**Shear modulus, minimum optical phonon frequency and density of crystals of space group P-1**

Shear modulus, minimum optical phonon frequency and density, calculated with PET-OMat-S in UPET, for 13 crystals of space group P-1. Values are below.

| crystal | shear modulus (GPa) | min. optical phonon at Γ (cm⁻¹) | density (g/cm³) |
|---|---|---|---|
| FeCuRh2F12 | 28.28 | 100 | 4.541 |
| NiCuRh2F12 | 26.75 | 91 | 4.626 |
| MnCuRh2F12 | 22.37 | 81 | 4.412 |
| CoCuAs4 | 38.18 | 75 | 6.590 |
| Ta2NiO6 | 46.05 | 74 | 7.379 |
| FeCuPt2F12 | 18.82 | 71 | 5.659 |
| PdBiSb | 15.38 | 52 | 9.713 |
| CaV4CuO12 | 25.20 | 39 | 3.258 |
| Si5Pb | 39.88 | 30 | 4.144 |
| LiMn2CuO4 | 35.76 | -111 | 4.196 |
| NaVH3O | 26.38 | -153 | 2.350 |
| NaTaH3O | 27.94 | -332 | 5.268 |
| V4HCl | 52.51 | -445 | 5.396 |

Checked minimum optical phonon frequency against density. No clear relation in this set. For density, PdBiSb is at the top with 9.713 g/cm³ and NaVH3O at the bottom with 2.350 g/cm³. The 3 crystals that contain vanadium average 3.668 g/cm³ in density. The others average 5.653 g/cm³. The table lists some phonon frequencies as negative. These are imaginary frequencies. They show that this form of the structure is not stable. Some of these crystals exist only on paper. Whether all of them can be made is not shown by these calculations.